**Calculated formation energy and volume per atom for crystals that contain titanium**

For this table I ran CP2K with LDA on 11 crystals that contain titanium and took their formation energy and volume per atom from the output. The column with the mean atomic mass is taken from the formula, not from the calculations.

| crystal | mean atomic mass (u) | formation energy (eV/atom) | volume per atom (Å³) |
|---|---|---|---|
| TiSnO4 (P6_3mc) | 38 | −2.270 | 25.555 |
| Ti2P4Te (P-6m2) | 50 | 0.061 | 23.462 |
| TiSiSe2 (Pmm2) | 58 | −0.489 | 19.089 |
| TiAg (P4/nmm) | 78 | −0.105 | 16.170 |
| Zr2TiSi3O12 (P2) | 28 | −3.186 | 15.098 |
| Ti3AlC (Pm-3m) | 37 | −0.657 | 13.812 |
| Ti2AlNiCu12 (Fmm2) | 59 | −0.079 | 11.674 |
| ZrTiN2 (R-3m) | 42 | −2.215 | 10.321 |
| Ti2O3 (R-3c) | 29 | −3.309 | 9.907 |
| Ti4CN3 (C2/m) | 31 | −1.960 | 9.212 |
| TiN (rock salt) | 31 | −2.267 | 9.076 |

As far as I can see, mean atomic mass and formation energy tend to rise together here. TiSnO4 and Ti4CN3 don't fit the trend. Although TiSnO4 has the higher mean atomic mass (38 u versus 31 u), its formation energy is lower: −2.270 eV/atom against −1.960 eV/atom. Ti2P4Te comes out on top in formation energy at 0.061 eV/atom, while Ti2O3 sits at the bottom with −3.309 eV/atom. If I take only the 3 crystals that contain oxygen, the formation energy averages −2.922 eV/atom. The others average −0.964 eV/atom.